For each of 11 crystals that contain platinum, the minimum optical phonon frequency and shear modulus were calculated with PET-OMat-S using UPET and are given in the table below.

| crystal | min. optical phonon at Γ (cm⁻¹) | shear modulus (GPa) |
|---|---|---|
| ScIn3Pt2 (R3m) | 54.80 | 23.5 |
| Y3Pt4 (R-3) | 41.32 | 28.4 |
| Pd4Pt2SiGe2 (Pm) | 32.86 | 41.1 |
| Mn4CoNi2Pt (P4mm) | 78.77 | 57.9 |
| TiNiPt (Imm2) | 135.57 | 61.0 |
| Mn2Fe5Pt (Amm2) | 105.19 | 63.2 |
| NiCu2Pt (C2/m) | 105.63 | 68.0 |
| CaHfPt10 (P6/mmm) | −51.63 | 69.1 |
| Co2Pt2Si3Ge (Pm) | 84.90 | 73.9 |
| Fe5Pd4Pt (P4/mmm) | 48.33 | 77.6 |
| Al5Ni2PtRu2 (P4/mmm) | 64.73 | 81.2 |

- The extremes of minimum optical phonon frequency are 135.57 cm⁻¹ for TiNiPt and −51.63 cm⁻¹ for CaHfPt10.
- For these crystals, the shear modulus is not a useful indicator of the minimum optical phonon frequency.
- The 4 crystals that contain nickel have a mean minimum optical phonon frequency of 96.17 cm⁻¹. The others average 45.11 cm⁻¹.
- With a shear modulus of 68.0 GPa for NiCu2Pt and 69.1 GPa for CaHfPt10, the two are almost equal in shear modulus. Their minimum optical phonon frequency, at 105.63 cm⁻¹ and −51.63 cm⁻¹, is not.

Phonon frequencies listed as negative are imaginary. A structure with any such frequency is not stable in this form.